Computed density and volume per atom of selected crystals of two elements

This table holds calculated density and volume per atom for 16 crystals of two elements. The calculations were done in VASP at the PBE level. Unlike the other columns, the mean atomic mass is taken from the formula, not from the calculations.

```
crystal,structure,mean atomic mass (u),density (g/cm³),volume per atom (Å³)
Li3H,Cu3Au type,5,0.6,14.3
Sc2B3,P3m1,24,2.9,13.9
MnH4,Im-3m,12,3.0,6.5
SnO3,ReO3 type,42,4.1,17.0
SnTe3,ReO3 type,125,4.2,49.0
MnBr4,Pm-3m,75,4.6,27.2
CdSe4,P-3m1,86,6.0,23.7
TaSi5,P6/mmm,54,6.0,14.8
Ru4Si3,Pm-3m,70,6.8,16.9
Sn3Te,P-4m2,121,6.9,29.2
MoF,rock salt,57,6.9,13.7
TaIn4,Im-3m,128,7.5,28.4
WC,Fmmm,98,10.1,16.1
Hf5S3,P-6m2,124,10.9,18.8
Al2W3,P-4m2,121,11.8,17.0
TaN2,I4/mcm,70,12.6,9.2
```

The largest volume per atom in the table belongs to SnTe3, at 49.0 Å³. The smallest belongs to MnH4, at 6.5 Å³. If one sorts the crystals by volume per atom, the mean atomic mass mostly increases along with it: a larger volume per atom tends to come with a higher mean atomic mass. Compare SnO3 with TaN2. The volume per atom of SnO3 is larger (17.0 Å³ against 9.2 Å³), while its mean atomic mass is lower (42 u against 70 u), contrary to the tendency. Compare Ru4Si3 and Al2W3. Their volume per atom is close (16.9 Å³ against 17.0 Å³), their mean atomic mass is not (70 u against 121 u). The mean volume per atom is 31.7 Å³ for the 3 crystals that contain tin and 17.0 Å³ for all others.